# Table of elastic constant C44, elastic constant C13 and elastic constant C33 for crystals that contain silver

The table below lists the elastic constant C44, elastic constant C13 and elastic constant C33 of 11 crystals that contain silver, calculated with SevenNet-l3i5 in SevenNet.

```
crystal      structure  C44 (GPa)  C13 (GPa)  C33 (GPa)
AgMo           WC type      32.98         94      285.1
CuAgIrRu          P4mm      70.45        158      227.8
Co2NiAg         I4/mmm      90.43        145      227.2
Co3Ag3Sn2          R3m      14.09         91      180.4
V2GaAg4Si         R-3m       4.10        102      157.1
Zr4Ti4CdAg3       I4mm      39.80         96      156.0
Al4CoAg           R-3m      25.44         80      138.9
AlCuAg2          I-4m2      16.19         90      116.4
Al2Cu3Ag3         R-3m       0.61         86      110.3
ScAgF4            R-3m       8.71         50       92.2
AgReO4          I4_1/a       2.98         27       50.3
```

Crystals with a higher elastic constant C44 tend to have a higher elastic constant C33 as well. The trend does not hold for every pair. AlCuAg2 has the higher elastic constant C44 (16.19 GPa against 4.10 GPa), yet its elastic constant C33 is lower than that of V2GaAg4Si (116.4 GPa against 157.1 GPa). Of all entries, Co2NiAg has the highest elastic constant C44 (90.43 GPa) and Al2Cu3Ag3 the lowest (0.61 GPa).